# Calculated maximum gap near the Fermi level and maximum atomic spin moment for point defects in crystals that contain oxygen

Listed below are the maximum gap near the Fermi level and maximum atomic spin moment of 13 point defects in crystals that contain oxygen. The values were calculated with SIESTA at the PBEsol level. Prior to these calculations, all structures were relaxed with r2SCAN.

```
crystal    crystal structure                                      defect  max. gap near the Fermi level (eV)  max. spin moment of an atom (μB)
ZnO                 wurtzite                  Pd-doped, cell of 36 atoms                               0.400                               1.2
BaSi6N8O                Imm2                   V-doped, cell of 32 atoms                               1.547                               0.9
Zr3SiO8                P-43m                Si vacancy, cell of 47 atoms                               3.133                               0.7
CaMo2PbO8                I-4                                    3.12% Cl                               1.958                               0.7
NbInO4                  P2/c         In-on-Nb antisite, cell of 24 atoms                               3.028                               0.5
Al2O3                    R3m  Al vacancy (5-fold site), cell of 34 atoms                               3.858                               0.5
LaAlO3                  Cmcm                  Ge-doped, cell of 30 atoms                               2.313                               0.4
BPO4                     I-4                  Sn-doped, cell of 48 atoms                               3.256                               0.4
ZrO2                P4_2/nmc                                    12.5% Ag                               2.910                               0.3
K4Br2O                I4/mmm  K vacancy (14-fold site), cell of 34 atoms                               1.312                               0.2
LiNbO3                   R3c                  Pd-doped, cell of 40 atoms                               1.254                               0.2
SiO2                    Ibam                  Ga-doped, cell of 54 atoms                               5.461                               0.2
TaVO5                 P4/nmm                  Ti-doped, cell of 28 atoms                               1.946                               0.1
```

The maximum gaps near the Fermi level range from 0.400 eV for Pd-doped ZnO to 5.461 eV for Ga-doped SiO2. Within this table, the maximum atomic spin moment shows no systematic dependence on the maximum gap near the Fermi level. The 3 crystals that contain silicon show a mean maximum gap near the Fermi level of 3.380 eV, compared with 2.224 eV for the remaining ones. Similar maximum gaps near the Fermi level are obtained for CaMo2PbO8 with 3.12% Cl and Ti-doped TaVO5 (1.958 eV against 1.946 eV), whereas their maximum atomic spin moments are clearly distinct (0.7 μB against 0.1 μB).